In this experiment the formation energy and volume per atom of 18 crystals that contain yttrium were computed with PET-MAD-S 1.6, and UPET was used for all runs. The table collects the results.

| crystal | formation energy (eV/atom) | volume per atom (Å³) |
|---|---|---|
| YSc8GaN10 (P2/m) | -1.9639 | 11.456 |
| RbY2CuS4 (Cmcm) | -1.9633 | 23.480 |
| LaY4N5 (R-3m) | -1.9134 | 15.399 |
| YSc4GaN6 (P2/m) | -1.7841 | 11.607 |
| YSc4InN6 (P2/m) | -1.7828 | 12.071 |
| YScAlN3 (P3m1) | -1.7416 | 11.364 |
| YN (P4/nmm) | -1.4942 | 15.801 |
| YAlN2 (P3m1) | -1.4440 | 14.322 |
| YAl4GaN6 (Cm) | -1.4048 | 11.715 |
| YScGaN3 (C2/m) | -1.3878 | 12.021 |
| YAl2InN4 (I-4) | -1.1976 | 13.264 |
| YAl3N4 (Pm-3m) | -1.1455 | 10.328 |
| YSc2In3N6 (P3m1) | -1.0354 | 12.436 |
| YAl2Ga4InN8 (Cm) | -0.8880 | 12.325 |
| YAl2InN4 (Cmmm) | -0.8612 | 11.253 |
| Y3MgN (Pm-3m) | -0.8579 | 23.077 |
| YPd3Ge (P4mm) | -0.7920 | 18.475 |
| Y5Si3B (P6_3/mcm) | -0.6531 | 22.625 |

The formation energy and the volume per atom show no clear relation in this table. The volume per atom spans from 10.328 Å³ for YAl3N4 to 23.480 Å³ for RbY2CuS4.